## Computed effective electron mass and band gap for crystals that contain oxygen

Using PBE+D3 as implemented in CP2K 2026.2, we computed the effective electron mass and band gap of 7 crystals that contain oxygen. The table below summarizes these values. The crystal structures used here had been relaxed beforehand with a different method, PBE+D3(BJ). The mean atomic mass listed here is fixed by the formula and is therefore not an outcome of the calculations.

```
crystal	electron mass (mₑ)	band gap (eV)	mean atomic mass (u)
HgO (Pnma)	1.12	1.09	108
Al2AsNO8 (P222)	0.70	2.69	23
CdSn3O4 (P4mm)	0.93	0.40	67
Ca3Ga2Cl2O5 (I4/mmm)	0.39	2.54	34
ZnO (rock salt)	0.18	0.84	41
ZnI2O6 (P3)	0.76	2.76	46
MgO (rock salt)	0.35	4.77	20
```

There is a broad tendency for the mean atomic mass to be higher in crystals whose effective electron mass is larger. An exception is Al2AsNO8: its effective electron mass is larger than that of ZnO (0.70 mₑ against 0.18 mₑ), yet its mean atomic mass is lower (23 u against 41 u).

Band gaps calculated with PBE+D3 are usually smaller than measured ones.